## Calculated values of surface energy, ionisation energy and band gap for films that contain indium

The following table contains the calculated surface energy, ionisation energy and band gap for 9 films that contain indium. All values were obtained with r2SCAN in VASP.

```
crystal           crystal structure    film  surface energy (J/m²)  ionisation energy (eV)  band gap (eV)
MgHfIn2O6(11-20)              P-3m1   3.5 Å                  0.667                     6.4            2.5
AlInP2(11-20)                   R3m   4.0 Å                  0.659                     6.0            2.4
InAgSe2(110)                  I-42d   8.8 Å                  0.349                     5.9            1.4
GaInSbP(11-20)                 P3m1   4.2 Å                  0.266                     5.4            1.6
ScAlIn2N4(010)                   Cm   5.1 Å                  1.690                     4.9            1.2
AlInCu2O4(10-10)              P-3m1  13.3 Å                  0.492                     4.8            0.6
In3Sb2As(100)                 I-4m2   6.8 Å                  0.499                     4.8            0.4
ScIn2Cu3O6(010)                C2/m  14.8 Å                  1.068                     4.3            0.8
Y2GaInN4(11-20)                R-3m   8.4 Å                  1.881                     3.9            1.1
```

The largest band gap in the set belonged to MgHfIn2O6(11-20), at 2.5 eV, while In3Sb2As(100) had the smallest band gap, at 0.4 eV. Crystals with a higher ionisation energy generally had a larger band gap, although the trend was not strict. The trend was broken by In3Sb2As(100) and Y2GaInN4(11-20): although the ionisation energy was higher for In3Sb2As(100) (4.8 eV) than for Y2GaInN4(11-20) (3.9 eV), the band gap of In3Sb2As(100) was smaller, at 0.4 eV against 1.1 eV.